**Calculated volume per atom and formation energy for crystals of space group C2/m**

Here we turn to 9 crystals of space group C2/m. Their volume per atom and formation energy, as calculated with PBE in the unnamed plane-wave code, are listed in the table that follows.

```
crystal     volume per atom (Å³)  formation energy (eV/atom)
AlGa3In2N6                10.681                      0.0207
SiGe3                     22.876                      0.0113
Fe6Co4NiPt                12.073                     -0.0244
Fe2WB3                     9.015                     -0.2987
Co3RuSi8                  13.402                     -0.4051
Mg2As2O7                  12.278                     -1.8361
La4CuPdO8                 15.407                     -2.4430
Li3Al2GaO6                 8.575                     -2.4445
Hf2TiNbO8                 12.172                     -3.0646
```

The formation energy ranges from -3.0646 eV/atom for Hf2TiNbO8 up to 0.0207 eV/atom for AlGa3In2N6. Comparing the formation energy with the volume per atom, we find no clear pattern connecting the two for these crystals. Averaging over the 4 crystals that contain oxygen, we obtain a formation energy of -2.4470 eV/atom, whereas the rest of the table gives -0.1392 eV/atom.

With PBE, calculated volumes are usually a little larger than measured ones, and the densities are correspondingly a little too low. These calculations do not show whether each crystal here can be made, and a few of them exist only on paper.